### Sheets that contain bismuth: electron affinity and band gap

The table lists the electron affinity and band gap of 12 sheets that contain bismuth. All values were calculated with HSE06@PBE in GPAW 26.7.0. Before these calculations, all structures had been relaxed with PBE.

```
crystal	electron affinity (eV)	band gap (eV)
Bi2Sb2Se3S3	5.03	1.06
BiSbSeS2	5.00	1.12
GeBiSbTe3Se	4.16	1.14
Bi3SbSe6	4.90	1.20
CaBiS2F	4.02	1.39
BaCaBi2S4F2	4.25	1.39
BaBiS2F	4.37	1.43
Bi5SbS9	5.10	1.47
Bi2Se2O	4.20	1.50
LuBiI6	3.28	3.84
YBiI6	3.28	3.86
SrBi2O4	1.77	4.08
```

The electron affinity and the band gap tend to move in opposite directions. A larger electron affinity mostly comes with a smaller band gap. One exception is Bi5SbS9 against GeBiSbTe3Se. Bi5SbS9 has the larger electron affinity (5.10 eV against 4.16 eV). Yet its band gap is larger: 1.47 eV against 1.14 eV. Consider the 5 crystals that contain antimony. Their electron affinity averages 4.84 eV. For all other crystals, the average is 3.60 eV. The electron affinity is largest for Bi5SbS9 (5.10 eV). It is smallest for SrBi2O4 (1.77 eV).